Using VASP 6.6.1 with PBEsol, effective electron mass, elastic constant C11, Poisson's ratio and electronic permittivity were calculated for 16 crystals of space group R-3m that contain nitrogen. The table gives the results.

\begin{tabular}{lrrrr}
\hline
crystal & electron mass (mₑ) & C11 (GPa) & Poisson's ratio & electronic relative permittivity \\
\hline
Al4InN5 & 0.479 & 514.62 & 0.2042 & 6.0 \\
GaAlN2 & 0.322 & 544.26 & 0.2107 & 6.3 \\
NaNbN2 & 0.601 & 413.34 & 0.2133 & 10.7 \\
ScAl2GaN4 & 0.458 & 500.69 & 0.2143 & 7.4 \\
NaSbN2 & 0.194 & 311.48 & 0.2198 & 6.0 \\
ScAlN2 & 0.349 & 474.94 & 0.2203 & 8.1 \\
Li4IN & 0.375 & 70.48 & 0.2391 & 5.0 \\
Y2ScInN4 & 0.392 & 347.51 & 0.2498 & 9.9 \\
YScIn2N4 & 0.373 & 352.08 & 0.2759 & 9.0 \\
Y2ScGaN4 & 0.306 & 333.85 & 0.3002 & 10.4 \\
Zr3Sn3N8 & 0.526 & 310.02 & 0.3279 & 8.4 \\
Zr3Si3N8 & 0.502 & 343.69 & 0.3400 & 8.9 \\
ZnCN2 & 0.687 & 157.35 & 0.3781 & 5.0 \\
CdCN2 & 0.688 & 119.90 & 0.3859 & 4.6 \\
MgCN2 & 0.944 & 149.16 & 0.3872 & 3.4 \\
ZnCdC2N4 & 0.689 & 120.39 & 0.3974 & 4.8 \\
\hline
\end{tabular}

Between Li4IN (70.48 GPa) and GaAlN2 (544.26 GPa) lies the whole spread of elastic constant C11 in this table. Sorting by elastic constant C11 puts the crystals roughly, but not strictly, in order of falling Poisson's ratio. Not every pair fits. Zr3Si3N8 has 343.69 GPa for the elastic constant C11 and Li4IN has 70.48 GPa, but the Poisson's ratio of Zr3Si3N8 (0.3400) is higher than that of Li4IN (0.2391). Splitting the table, the 4 crystals that contain aluminium give a mean elastic constant C11 of 508.63 GPa, and the remaining ones 252.44 GPa.